The table lists the lattice parameter c, minimum optical phonon frequency and c-axis lattice thermal conductivity at 300 K of 10 crystals with the wurtzite structure, calculated with PET-OMAD-S in UPET.

```
crystal  c (Å)  min. optical phonon at Γ (cm⁻¹)  c-axis lattice thermal conductivity at 300 K (W/(m K))
BN       4.201                              446                                                     632
SiC      5.050                              257                                                     415
BeO      4.378                              299                                                     344
BeTe     6.531                               67                                                      71
AlAs     6.587                               63                                                      58
GaAs     6.586                               52                                                      26
ZnTe     7.061                               42                                                      19
CdS      6.716                               41                                                      16
CdSe     7.026                               32                                                       9
CdTe     7.532                               28                                                       6
```

The minimum optical phonon frequency mostly rose with the c-axis lattice thermal conductivity at 300 K across the table. Against this, SiC had a higher c-axis lattice thermal conductivity at 300 K than BeO (415 W/(m K) and 344 W/(m K)), while its minimum optical phonon frequency was lower (257 cm⁻¹ and 299 cm⁻¹).

The 3 crystals that contain cadmium had a mean c-axis lattice thermal conductivity at 300 K of 10 W/(m K). The others had a mean of 224 W/(m K). BN had the highest c-axis lattice thermal conductivity at 300 K, at 632 W/(m K), and CdTe the lowest, at 6 W/(m K).